We calculated the mean nearest-neighbour distance, shear modulus, bulk modulus and formation energy of 9 crystals of three elements with rVV10, using the unnamed code, and collected the results in the table below.

| crystal | structure | mean nearest-neighbour distance (Å) | shear modulus (GPa) | bulk modulus (GPa) | formation energy (eV/atom) |
|---|---|---|---|---|---|
| Al5BN6 | P-62m | 1.6967 | 47 | 94 | -1.006 |
| NbMoS4 | P-6m2 | 2.4697 | 28 | 56 | -1.053 |
| PtSnS4 | P-3m1 | 2.5263 | 26 | 45 | -0.474 |
| Bi2Sb2S3 | R-3m | 2.8663 | 22 | 41 | -0.354 |
| Sb2Te2Se | R-3m | 3.0467 | 20 | 35 | -0.183 |
| Sn3Se3S | P2_1/m | 2.7258 | 14 | 33 | -0.420 |
| GaInSe2 | R3m | 2.6115 | 16 | 29 | -0.496 |
| PdSe2O5 | C2/c | 1.7843 | 19 | 28 | -0.738 |
| GePb3Se4 | Pm | 2.7609 | 13 | 27 | -0.312 |

- The mean nearest-neighbour distance tended to rise with the formation energy.
- The comparison of Al5BN6 with NbMoS4 ran counter to this: a formation energy of -1.006 eV/atom against -1.053 eV/atom came with a mean nearest-neighbour distance of 1.6967 Å against 2.4697 Å, so the mean nearest-neighbour distance of Al5BN6 was smaller.
- Among these crystals, the mean nearest-neighbour distance was largest for Sb2Te2Se, with 3.0467 Å, and smallest for Al5BN6, with 1.6967 Å.